### Crystals of space group I-4m2: density and volume per atom

We report the density and volume per atom of 7 crystals of space group I-4m2, calculated at the LDA level with VASP. Mean atomic mass is derived from composition, not from the calculations.

| crystal | mean atomic mass (u) | density (g/cm³) | volume per atom (Å³) |
|---|---|---|---|
| ZnSe | 72.2 | 5.56 | 21.6 |
| ZrH | 46.1 | 6.00 | 12.8 |
| CdTe | 120.0 | 6.05 | 32.9 |
| GeSb2Te4 | 118.1 | 6.53 | 30.1 |
| GaSb | 95.7 | 7.12 | 22.3 |
| InSb | 118.3 | 7.54 | 26.0 |
| HgTe | 164.1 | 10.51 | 25.9 |

- The data show a tendency for mean atomic mass to be higher where density is higher.
- For GaSb and CdTe, the trend is reversed: 7.12 g/cm³ against 6.05 g/cm³ in density, but 95.7 u against 120.0 u in mean atomic mass, so the mean atomic mass of GaSb is lower.
- Although its atoms are heavier, CdTe is the less dense of the two. The reason is its larger volume per atom, 32.9 Å³ against 22.3 Å³ for GaSb, since density equals mean atomic mass over volume per atom.
- Nearly the same density (6.00 g/cm³, 6.05 g/cm³) does not imply similar mean atomic mass, as ZrH (46.1 u) and CdTe (120.0 u) show.
- The highest density in the table belongs to HgTe (10.51 g/cm³), the lowest to ZnSe (5.56 g/cm³).